### Minimum direct gap, ionisation energy and electron affinity for a set of films that contain oxygen

The table lists the minimum direct gap, ionisation energy and electron affinity of 7 films that contain oxygen, calculated with revPBE in SIESTA. The structures had been relaxed beforehand with a different method, PBE.

```
crystal          crystal structure    film  minimum direct gap (eV)  ionisation energy (eV)  electron affinity (eV)
LiTaO3(11-20)                  R3c   5.2 Å                      3.9                     6.0                    2.12
TaVO5(100)                  Pmn2_1   9.4 Å                      1.7                     6.2                    4.63
SrZrTiPbO6(100)                I-4  11.4 Å                      2.6                     5.5                    2.98
Ta2O5(010)                    Cmmm   6.6 Å                      2.9                     5.2                    3.41
YVO4(001)                   I4_1/a   5.7 Å                      3.1                     7.1                    3.97
La2O3(0001)                  P-3m1  12.4 Å                      4.2                     5.3                    1.18
LiAlO2(11-20)                 R-3m   8.5 Å                      3.7                     5.7                    2.07
```

Crystals with a larger minimum direct gap mostly have a smaller electron affinity. The tendency does not hold for YVO4(001) against SrZrTiPbO6(100). With a minimum direct gap of 3.1 eV against 2.6 eV, YVO4(001) still has an electron affinity of 3.97 eV, which is larger than the 2.98 eV of SrZrTiPbO6(100). La2O3(0001) has the largest minimum direct gap in the table, 4.2 eV. TaVO5(100) has the smallest minimum direct gap, 1.7 eV.